**A survey of band gap and mean nearest-neighbour distance in crystals that contain gallium**

Below, 13 crystals that contain gallium are compared by their band gap and mean nearest-neighbour distance, each calculated with PBE as implemented in VASP.

```
crystal	band gap (eV)	mean nearest-neighbour distance (Å)
GaIn2Bi3 (P3m1)	0.0	2.8833
YGa5N6 (C2/m)	1.0	2.0768
AlGaIn2Sb4 (P-4m2)	0.0	2.7535
YGaN2 (I4_1/amd)	1.7	2.0587
AlGa5N6 (P31m)	2.1	1.9399
Ga4In2Sb3As2P (Pm)	0.0	2.5648
Ga2FeAg (Amm2)	0.0	2.6178
AlGa7SbP7 (Cm)	0.3	2.3975
GaInBiP (P3m1)	0.0	2.6275
ScAl2GaN4 (R-3m)	1.3	2.0990
AlGaIn4AsP5 (Cm)	0.6	2.4983
GaInCu2Se4 (I-42m)	0.0	2.4700
Al2GaBN4 (Pmm2)	2.7	1.7521
```

Broadly, crystals with a larger band gap tend to have a smaller mean nearest-neighbour distance. ScAl2GaN4 does not fit this tendency: its band gap is larger than that of YGa5N6 (1.3 eV against 1.0 eV), yet its mean nearest-neighbour distance is larger (2.0990 Å against 2.0768 Å). The 5 crystals that contain nitrogen have a mean band gap of 1.8 eV, compared with 0.1 eV for the rest. Whether each of these crystals can be made is not something calculations like these reveal. Some of them exist only on paper.